The table below lists surface energy and density of states near the Fermi level for 7 films that contain germanium. These are calculated values, obtained with PBE using Quantum ESPRESSO.

```
crystal,crystal structure,film,surface energy (J/m²),DOS within 0.2 eV of the Fermi level (states/eV per atom)
Pd6SiGe2(10-10),P-62m,11.6 Å,1.2,0.314
PdPtGe2(010),Pmn2_1,11.6 Å,1.3,0.357
NiPdSiGe(110),Pmm2,7.1 Å,0.7,0.404
Ni2SiGe(010),P2_1/m,6.8 Å,1.6,0.446
NiRuGe2(100),P2_1,4.8 Å,1.3,0.446
WMoSi2Ge2(110),C2/m,6.1 Å,1.8,0.674
MnAlGe(100),P4/nmm,5.8 Å,1.4,0.798
```

WMoSi2Ge2(110) has the highest surface energy, at 1.8 J/m², while NiPdSiGe(110) has the lowest, at 0.7 J/m². In most cases, a crystal whose surface energy is higher also has a density of states near the Fermi level that is higher.

Pd6SiGe2(10-10) and NiPdSiGe(110) are a case where the trend breaks. Although Pd6SiGe2(10-10) has the higher surface energy, at 1.2 J/m² versus 0.7 J/m², its density of states near the Fermi level is lower, at 0.314 states/eV per atom versus 0.404 states/eV per atom. Splitting the table helps here: the 3 crystals that contain palladium average 1.1 J/m² in surface energy, the others 1.5 J/m².